# Table of density of states near the Fermi level and work function for films that contain cobalt

The density of states near the Fermi level and work function below were calculated for 10 films that contain cobalt with LDA, using CP2K 2026.2. All crystal structures had been relaxed with another method, PBEsol, before these runs.

```
crystal          crystal structure                    film  DOS within 0.2 eV of the Fermi level (states/eV per atom)  work function (eV)
CaCo2As2(101)               I4/mmm                  11.0 Å                                                        0.7               4.698
TiCo2Sn(110)               Heusler                   4.2 Å                                                        1.0               4.293
VCoSi(010)                    Pnma                   5.3 Å                                                        1.5               4.965
Al3CoNi2(10-10)              P-3m1                   7.0 Å                                                        0.6               4.546
AlFe2Co(110)                     –  8 Å, Al at the surface                                                        0.9               4.554
CoCu3(110)                  P4/mmm                   3.5 Å                                                        0.7               5.028
MnCdCoSi(110)                 P4mm                   7.8 Å                                                        0.7               4.650
VCo2MoSi2(100)              Pmn2_1                   5.3 Å                                                        1.2               5.040
MnCo2Si(110)               Heusler                   5.9 Å                                                        0.9               4.665
Fe2Co(001)                    Fmmm                  11.9 Å                                                        0.8               4.567
```

No clear trend connects density of states near the Fermi level with work function in this table.